# Crystals of space group P4/nmm, computed mean nearest-neighbour distance and density

For 7 crystals of space group P4/nmm, mean nearest-neighbour distance and density were calculated with MS2, using VASP. The results are tabulated below.

| crystal | mean nearest-neighbour distance (Å) | density (g/cm³) |
|---|---|---|
| CuW | 2.56 | 15.0 |
| PtSi | 2.42 | 13.0 |
| AgMo | 2.68 | 10.4 |
| MgInBi | 3.06 | 7.0 |
| TiCu | 2.57 | 6.6 |
| WSe3 | 2.34 | 5.0 |
| NaMgSb | 2.97 | 3.5 |

No clear link between density and mean nearest-neighbour distance appears in these data. Mean nearest-neighbour distance is largest for MgInBi, at 3.06 Å, and smallest for WSe3, at 2.34 Å.